# Table of crystals of space group P3m1 that contain arsenic with their computed density, band gap and lattice parameter a

What you see in the table are the density, band gap and lattice parameter a of 6 crystals of space group P3m1 that contain arsenic, calculated with LDA using Quantum ESPRESSO. Unlike the other columns, the mean atomic mass is fixed by the formula alone.

```
crystal,mean atomic mass (u),density (g/cm³),band gap (eV),a (Å)
B6Sb5As,62,6.17,0.67,3.62
Al3In3As5P,69,4.72,0.47,4.10
AlIn2As3,80,5.20,0.17,4.17
Ga3SbAs2,80,5.57,0.00,4.07
In3As2P,88,5.49,0.00,4.21
In3AsPN,77,5.84,0.00,3.93
```

If you scan the density column, the top value belongs to B6Sb5As with 6.17 g/cm³ and the bottom value to Al3In3As5P with 4.72 g/cm³. The lattice parameter a and the density mostly pull in opposite directions here. Where the lattice parameter a is larger, the density is usually lower. Not every pair fits. For In3As2P the lattice parameter a is 4.21 Å and for Al3In3As5P it is 4.10 Å, so In3As2P is ahead there. Its density, however, is higher: 5.49 g/cm³ for In3As2P, 4.72 g/cm³ for Al3In3As5P.